**Calculated density of states near the Fermi level and surface energy of films with (100) faces that contain tin**

This data set lists the density of states near the Fermi level and surface energy of 9 films with (100) faces that contain tin, all calculated with LDA in VASP 6.6.1.

\begin{tabular}{lrrrr}
\hline
crystal & crystal structure & film & DOS within 0.2 eV of the Fermi level (states/eV per atom) & surface energy (J/m²) \\
\hline
Si2Ge2SnC(100) & Imm2 & 5.6 Å & 0.311 & 1.3 \\
Sc2Ni2Sn(100) & P4/mbm & 3.5 Å & 0.629 & 1.7 \\
La3Sn7(100) & Cmmm & 6.8 Å & 0.658 & 1.0 \\
MoSnO4(100) & Cmmm & 13.2 Å & 0.504 & 0.8 \\
Cu3Sn(100) & Pmmn & 8.4 Å & 0.311 & 1.2 \\
Ag3Sn(100) & Pmmn & 7.1 Å & 0.289 & 0.9 \\
Ag2PdSn(100) & Pmmn & 4.6 Å & 0.540 & 1.0 \\
MgSn(100) & Pmmn & 8.9 Å & 0.456 & 0.7 \\
Sn(100) & I4\_1/amd & 8.7 Å & 0.544 & 0.6 \\
\hline
\end{tabular}

Among the crystals listed, the highest surface energy belongs to Sc2Ni2Sn(100) (1.7 J/m²) and the lowest surface energy to Sn(100) (0.6 J/m²). No clear trend connects the surface energy with the density of states near the Fermi level here.